## Crystals of space group R-3m: minimum direct gaps

We ran PBE0@PBE in GPAW 26.7.0 on 10 crystals of space group R-3m. What came out is the minimum direct gaps you see in the table. The geometries here were relaxed with PBE first. These calculations used them as they were. One column doesn't come from the calculations: the mean atomic mass. You get that from the formula.

| crystal | mean atomic mass (u) | minimum direct gap (eV) |
|---|---|---|
| CsBiO2 | 93 | 3.2 |
| LaTaO4 | 64 | 5.5 |
| InP | 73 | 1.7 |
| LiGaF4 | 25 | 7.6 |
| NaLi7O4 | 11 | 4.6 |
| NaInF4 | 36 | 7.1 |
| KPd2O3 | 50 | 2.7 |
| NaLiBi2F12 | 42 | 5.4 |
| TlSbTe2 | 145 | 0.8 |
| NaBiS2 | 74 | 2.9 |

For the minimum direct gap, the two ends are LiGaF4 at 7.6 eV and TlSbTe2 at 0.8 eV. The mean atomic mass and the minimum direct gap mostly pull in opposite directions. The crystals with the higher mean atomic mass tend to have the smaller minimum direct gap. Here's an exception. The mean atomic mass of CsBiO2, 93 u, is higher than the 73 u of InP. Even so, the minimum direct gap of CsBiO2 is larger: 3.2 eV, where InP has 1.7 eV. Mean minimum direct gap: 6.7 eV for the 3 crystals that contain fluorine, 3.1 eV for the others.